Calculated values: formation energy, minimum optical phonon frequency, maximum zone-centre phonon frequency without LO shift and mean nearest-neighbour distance of crystals that contain tungsten

In the following table, 18 crystals that contain tungsten are compared by their formation energy, minimum optical phonon frequency, maximum zone-centre phonon frequency without LO shift and mean nearest-neighbour distance, as calculated with PET-OMat-S in UPET 0.3.1.

| crystal | formation energy (eV/atom) | min. optical phonon at Γ (cm⁻¹) | max. phonon at Γ, no LO shift (cm⁻¹) | mean nearest-neighbour distance (Å) |
|---|---|---|---|---|
| ZrTi2WC4 (R-3m) | -0.65 | 88.9 | 714.11 | 2.20 |
| HfW3C2N2 (Pmm2) | -0.28 | -129.7 | 706.14 | 2.14 |
| NbWCN (Pmm2) | -0.61 | 198.0 | 663.42 | 2.21 |
| TaW2C2 (P6_3/mmc) | -0.07 | -60.8 | 659.64 | 2.15 |
| VWN2 (P-3m1) | -0.71 | 174.1 | 575.85 | 2.11 |
| W3P2C (R32) | -0.13 | 120.9 | 471.10 | 2.36 |
| Ti3WSi4 (Pm) | -0.59 | 141.4 | 452.29 | 2.48 |
| NbW2Si6 (C2/m) | -0.37 | 124.0 | 413.26 | 2.64 |
| ZrWSi (P3m1) | 0.03 | 132.7 | 412.56 | 2.54 |
| Sr2CdWS6 (I4/m) | -0.99 | -80.9 | 404.29 | 2.55 |
| W2Si3Ge (Amm2) | -0.21 | 137.0 | 402.21 | 2.63 |
| NbVW2Si5 (Cm) | -0.26 | 109.0 | 401.85 | 2.64 |
| Ti3WSi2Ge2 (Pm) | -0.33 | 96.3 | 393.36 | 2.64 |
| WSiGe (Cmcm) | -0.10 | 123.6 | 359.83 | 2.65 |
| TaCo2Ru2W (Imm2) | 0.01 | -99.5 | 351.04 | 2.56 |
| TiTaW2 (P4mm) | -0.02 | 106.0 | 258.29 | 2.76 |
| CuW (P4/nmm) | 0.33 | 22.0 | 223.96 | 2.59 |
| Re7W (Pmmm) | 0.10 | 44.4 | 183.30 | 2.76 |

As a rule, though with some exceptions, the maximum zone-centre phonon frequency without LO shift is lower for crystals whose mean nearest-neighbour distance is larger. Against this tendency, the maximum zone-centre phonon frequency without LO shift of NbW2Si6 is higher than that of TaCo2Ru2W, 413.26 cm⁻¹ as opposed to 351.04 cm⁻¹, even though NbW2Si6 has the larger mean nearest-neighbour distance of the two (2.64 Å as opposed to 2.56 Å).

Imaginary phonon frequencies appear in the table with a negative sign. Their presence means that the structure, as given, is not stable. From calculations alone, it cannot be told whether all of these crystals can be made, and a number of them exist only on paper.